### Computed band gaps for crystals of four elements

The table below holds the band gaps of 11 crystals of four elements, obtained from PBE calculations performed in Quantum ESPRESSO. Before the calculations, each crystal structure was relaxed with PBEsol. The mean atomic mass requires no calculation, as the formula determines it.

| crystal | structure | band gap (eV) | mean atomic mass (u) |
|---|---|---|---|
| YScAl2N4 | R3m | 0.32 | 30.48 |
| ScIn2B3N6 | P31m | 1.66 | 32.59 |
| SrCoNO2 | P4/mmm | 0.00 | 38.51 |
| ZrHfTi6Si8 | Cmmm | 0.00 | 48.85 |
| ScGa2In3N6 | Cm | 0.83 | 51.08 |
| Hf3SiGe2N8 | C2/m | 1.29 | 58.63 |
| La2LuYO6 | Pm | 3.65 | 63.77 |
| TaSi2Ge2C | P3m1 | 0.00 | 65.73 |
| Cs2InAgCl6 | Fm-3m | 0.90 | 70.12 |
| Pt3TeSe4S | Cm | 0.00 | 117.86 |
| Tl2SnPbI6 | P4/mmm | 0.50 | 149.61 |

Across these crystals, the mean atomic mass does not follow the band gap in any evident way. PBE tends to underestimate band gaps relative to experiment.